## Crystals of three elements: band gap and volume per atom

The entries in the table are the band gap and volume per atom of 13 crystals of three elements, computed with optB88-vdW in SIESTA.

```
crystal                    band gap (eV)  volume per atom (Å³)
NaSrP (half-Heusler)                1.64                28.880
Be4Se3S (P-43m)                     2.93                16.701
V2CdO6 (C2/m)                       2.13                12.006
TiTa2W3 (P2/m)                      0.00                16.753
Ga2Ge2Se5 (P-3m1)                   0.00                23.181
HfBrN (Pmmn)                        2.06                21.252
SrHfO3 (cubic perovskite)           3.70                14.120
Hf3Te2Se4 (P3m1)                    0.00                27.494
ZrSeS (C2/m)                        0.57                24.489
YAlN2 (P3m1)                        2.02                14.469
Sc2SnTe4 (I-4m2)                    0.31                31.757
BPO4 (P3_121)                       7.20                 9.495
NaPO3 (R3m)                         2.54                13.779
```

The largest volume per atom in the table belongs to Sc2SnTe4 (31.757 Å³), the smallest to BPO4 (9.495 Å³). As a rule, though not always, a crystal with a larger volume per atom has a smaller band gap. The trend does not hold for NaSrP and TiTa2W3. With 28.880 Å³, NaSrP has the larger volume per atom (against 16.753 Å³ for TiTa2W3), but its band gap is larger: 1.64 eV against 0.00 eV. Another case of this kind is Be4Se3S compared with V2CdO6. Although the volume per atom of Be4Se3S (16.701 Å³) is larger than that of V2CdO6 (12.006 Å³), the band gap of Be4Se3S (2.93 eV) is larger than that of V2CdO6 (2.13 eV). The mean volume per atom is 12.350 Å³ for the 4 crystals that contain oxygen and 22.775 Å³ for all other crystals in the table.